### Survey of defect formation energy and gap between filled and empty levels across point defects in crystals that contain oxygen

Listed below are the defect formation energy and gap between filled and empty levels of 15 point defects in crystals that contain oxygen, as obtained from calculations at the PBEsol level with VASP 6.6.1.

| crystal | crystal structure | defect | defect formation energy (eV) | gap between filled and empty levels (eV) |
|---|---|---|---|---|
| ScInCu2O4 | P-3m1 | In-on-Cu antisite, cell of 32 atoms | 0.356 | 0.48 |
| BaSn2PbO6 | Amm2 | O vacancy (2-fold site), cell of 29 atoms | 3.630 | 0.00 |
| Y2SiGeO7 | Cm | Si-on-Ge antisite, cell of 55 atoms | −3.483 | 4.49 |
| Zr3HfO8 | P-42m | Zr vacancy (site 1 of 2), cell of 23 atoms | 16.503 | 0.16 |
| BaO2 | Immm | Ba vacancy, −1.6% biaxial strain in the (100) plane, cell of 23 atoms | 0.546 | 0.00 |
| CsAlMo2O8 | P-3m1 | Mo vacancy, cell of 35 atoms | 16.735 | 1.26 |
| ScInO3 | R3c | Cu interstitial, cell of 41 atoms | 3.781 | 0.00 |
| GaCuO2 | P6_3/mmc | Ga-on-Cu antisite, cell of 32 atoms | 0.179 | 0.65 |
| La2O3 | Ia-3 | La vacancy (site 1 of 2), cell of 39 atoms | 13.086 | 0.00 |
| BaTiO3 | Amm2 | Ti vacancy, cell of 29 atoms | 14.525 | 0.00 |
| SiPb6O8 | P6_3mc | Li interstitial, cell of 31 atoms | −1.181 | 0.00 |
| HfO2 | I4_1/amd | O interstitial, cell of 31 atoms | 6.162 | 4.23 |
| Mg2ZnO3 | Immm | O vacancy (site 2 of 2), +1.5% biaxial strain in the (001) plane, cell of 29 atoms | 5.500 | 2.39 |
| ZrHf2TiO8 | P-42m | O vacancy (3-fold site), cell of 23 atoms | 6.045 | 0.24 |
| ZnAl3GaCdO8 | R3m | Zn-on-Al antisite, cell of 28 atoms | 5.815 | 0.00 |

The defect formation energy ranges from −3.483 eV for the Si-on-Ge antisite in Y2SiGeO7 to 16.735 eV for the Mo vacancy in CsAlMo2O8. No consistent tendency in the defect formation energy can be read from the gap between filled and empty levels for this set of crystals. Defect energies are given for neutral defects, taking the pure elements as the source and sink of exchanged atoms.